## Table of volume per atom, minimum optical phonon frequency and maximum zone-centre phonon frequency without LO shift for crystals that contain hafnium

For 20 crystals that contain hafnium we computed the volume per atom, minimum optical phonon frequency and maximum zone-centre phonon frequency without LO shift with PBEsol in the unnamed code, and the results are collected in the table.

```
crystal     structure  volume per atom (Å³)  min. optical phonon at Γ (cm⁻¹)  max. phonon at Γ, no LO shift (cm⁻¹)
HfSiO4          F-43m                23.026                               49                               1062.19
Sr2ZrHfO6       Fm-3m                13.965                             -179                                859.01
BaSrHfTiO6   P4_2/mmc                13.127                             -266                                849.05
HfGe2SnO6      P4/mmm                13.156                             -235                                819.49
HfV3C4          Pm-3m                 9.659                              177                                807.74
HfTiPb2O6         R3m                13.175                              -65                                802.30
Zr2HfTiO8       I-42m                10.864                              101                                733.36
Ba3ZrHf2O9     P4/mmm                14.452                               65                                727.99
Hf2Ta3C5         R-3m                11.400                               88                                683.67
Hf2Nb2CN3        P4mm                11.130                              113                                672.31
HfNb3N4         P-6m2                10.657                               99                                655.67
Hf3MoN4         P-6m2                10.988                              -82                                635.42
HfTi2Nb3N6       C2/m                10.287                               83                                614.45
ZrHf2NbN4      P4/mmm                11.286                              101                                592.72
Hf2NbO6         P-3m1                10.506                               85                                587.54
HfTiAl4         F-43m                16.344                              137                                530.10
Hf2N        CdI2 type                15.214                              113                                519.43
HfCdN2       I4_1/amd                12.529                              -50                                514.64
HfWSi            I4mm                16.405                              135                                320.82
HfAu7Pt          Imm2                17.106                               64                                146.22
```

For this set of crystals there is no obvious connection between the minimum optical phonon frequency and the volume per atom. The volume per atom spans the range from 9.659 Å³ for HfV3C4 to 23.026 Å³ for HfSiO4. The table lists negative numbers for imaginary phonon frequencies, following the usual convention. A structure with such a frequency is not stable in this form.